### Band gaps of crystals with the rock-salt structure that contain tellurium

The table below lists the band gaps of 9 crystals with the rock-salt structure that contain tellurium, calculated with PW91 in FLEUR. The crystal structures had been relaxed with PBEsol beforehand. The mean atomic mass was not a result of the calculations. It followed from the chemical formula.

| crystal | band gap (eV) | mean atomic mass (u) |
|---|---|---|
| PbTe | 0.71 | 167 |
| HgTe | 0.00 | 164 |
| BaTe | 1.55 | 132 |
| SnTe | 0.00 | 123 |
| InTe | 0.00 | 121 |
| SrTe | 1.67 | 108 |
| GeTe | 0.19 | 100 |
| ZnTe | 0.00 | 96 |
| CaTe | 1.45 | 84 |

Sorting the entries by band gap did not bring any order into the mean atomic mass. Down the series GeTe 0.19 eV, SnTe 0.00 eV, PbTe 0.71 eV, only one element changed, but the band gap went up at some steps and down at others.